Each row of the table is one of 11 films with (10-10) faces. The columns give the surface energy, maximum atomic spin moment and density of states near the Fermi level. These are results of PBEsol calculations in VASP.

```
crystal           crystal structure    film  surface energy (J/m²)  max. spin moment of an atom (μB)  DOS within 0.2 eV of the Fermi level (states/eV per atom)
Ni(10-10)                       hcp   6.4 Å                  2.351                             0.701                                                        2.0
NiPt(10-10)                    R-3m   6.2 Å                  2.301                             0.840                                                        1.7
CoRh(10-10)                    R-3m   3.8 Å                  2.650                             1.975                                                        1.6
CoPt(10-10)                    R-3m   3.8 Å                  2.284                             2.016                                                        1.3
Co2Cu(10-10)                  P-3m1   6.4 Å                  2.610                             1.806                                                        1.1
MgCo2(10-10)               P6_3/mmc   8.2 Å                  1.769                             1.604                                                        1.0
Co(10-10)                       hcp   8.5 Å                  2.682                             1.779                                                        0.9
Al2Co3Cu3(10-10)               R-3m   4.7 Å                  1.917                             1.370                                                        0.8
MnSb(10-10)               NiAs type  13.8 Å                  1.045                             3.220                                                        0.7
CrPtTe4(10-10)                P-3m1   6.9 Å                  0.666                             2.866                                                        0.5
BaMoS3(10-10)              P6_3/mmc   5.8 Å                  0.318                             1.087                                                        0.5
```

CoRh(10-10) and Co(10-10) have nearly the same surface energy: 2.650 J/m² and 2.682 J/m². Their densities of states near the Fermi level differ clearly: 1.6 states/eV per atom and 0.9 states/eV per atom. The surface energy and the density of states near the Fermi level tend to rise together. There may be exceptions. The tendency does not hold for Co(10-10) and NiPt(10-10). The surface energy of Co(10-10) is 2.682 J/m², that of NiPt(10-10) is 2.301 J/m². The density of states near the Fermi level of Co(10-10) is 0.9 states/eV per atom, that of NiPt(10-10) is 1.7 states/eV per atom, so it is lower for Co(10-10). Compare CoRh(10-10) with Ni(10-10). The surface energy is 2.650 J/m² for CoRh(10-10) and 2.351 J/m² for Ni(10-10). CoRh(10-10) thus has the higher surface energy. Its density of states near the Fermi level is nevertheless lower, with 1.6 states/eV per atom versus 2.0 states/eV per atom. This is another exception.